Below are mean nearest-neighbour distance and band gap for 18 films with (010) faces that contain oxygen. All values come from PBEsol calculations run in Quantum ESPRESSO.

```
crystal         crystal structure    film  mean nearest-neighbour distance (Å)  band gap (eV)
LiYO2(010)                 P2_1/c   6.1 Å                                1.943            2.9
AuBiO3(010)                  Ama2  13.2 Å                                2.034            0.8
TaNbO5(010)                P2_1/m   9.6 Å                                1.884            2.1
V2O5(010)                    Pmmn  11.6 Å                                1.692            1.2
TaWO4(010)                   Cmmm  10.6 Å                                1.967            0.0
HfWO4(010)                   Cmmm  10.4 Å                                1.984            0.0
Nb2O5(010)                   Pmmn   6.4 Å                                1.870            1.8
TiO2(010)                    Pnma   3.7 Å                                1.811            3.5
Ti2SO(010)                   Imm2   6.1 Å                                2.078            0.0
BaSr4O5(010)                 Immm  10.4 Å                                2.496            2.4
Sn3PbO8(010)                 Cmmm  10.3 Å                                2.047            0.3
ZrTiO4(010)                    Pc  14.9 Å                                1.911            3.0
ScAlCu2O4(010)               C2/m   6.1 Å                                1.837            2.0
LaCO(010)                    C2/m   4.0 Å                                1.899            3.5
CaAl2O4(010)               P2_1/m   3.8 Å                                1.920            3.8
TiIrO4(010)                P2_1/c   9.7 Å                                1.899            0.0
SnSiO4(010)                  Cmmm  16.1 Å                                1.843            1.5
CdCu2SnO4(010)               C2/m   4.9 Å                                1.883            0.0
```

At 2.496 Å, the mean nearest-neighbour distance of BaSr4O5(010) is the largest in the table. At 1.692 Å, that of V2O5(010) is the smallest. Mean nearest-neighbour distance and band gap do not appear to be linked in any clear way here. The mean nearest-neighbour distance hardly separates LiYO2(010) (1.943 Å) from TaWO4(010) (1.967 Å), while the band gap does, with 2.9 eV against 0.0 eV.